This table gives mean nearest-neighbour distance and surface energy for 14 films that contain platinum. The values are not measured. They were calculated with PET-MAD-S 1.6, using UPET.

| crystal | crystal structure | film | mean nearest-neighbour distance (Å) | surface energy (J/m²) |
|---|---|---|---|---|
| PdPtTe2(11-20) | R3m | 8.0 Å | 2.591 | 0.673 |
| PtBi2(100) | I4/mmm | 8.5 Å | 2.850 | 0.548 |
| K4PdPt(11-20) | R-3m | 5.4 Å | 3.131 | 0.243 |
| ZnPtSn2(11-20) | P-3m1 | 8.8 Å | 2.634 | 0.895 |
| PtSn4(001) | Ccce | 6.5 Å | 2.637 | 0.620 |
| Pt2Bi3Sb(0001) | R-3 | 4.0 Å | 2.867 | 0.437 |
| InAuPdPt(110) | Pmm2 | 4.8 Å | 2.774 | 1.062 |
| AgPt(10-10) | R-3m | 4.9 Å | 2.675 | 1.496 |
| BaZnGaPt(11-20) | R3m | 6.6 Å | 2.695 | 0.819 |
| Ga2Pt(110) | antifluorite | 10.5 Å | 2.536 | 1.069 |
| PtGeSe(100) | Pca2_1 | 12.0 Å | 2.434 | 1.044 |
| LaPt2Si2(110) | P4/nmm | 6.4 Å | 2.566 | 1.288 |
| ThPt2B2C(100) | I4/mmm | 3.8 Å | 1.881 | 1.950 |
| HfPtGe(110) | half-Heusler | 4.3 Å | 2.560 | 1.977 |

In general, the surface energy is lower where the mean nearest-neighbour distance is larger, although there are exceptions. InAuPdPt(110) and PdPtTe2(11-20) do not follow this tendency. InAuPdPt(110) has the larger mean nearest-neighbour distance (2.774 Å against 2.591 Å), but its surface energy is higher (1.062 J/m² against 0.673 J/m²). Compare PtSn4(001) and AgPt(10-10). Their mean nearest-neighbour distances are close, 2.637 Å against 2.675 Å. Their surface energies are not: 0.620 J/m² against 1.496 J/m². Among these crystals, the surface energy ranges from 0.243 J/m² for K4PdPt(11-20) to 1.977 J/m² for HfPtGe(110).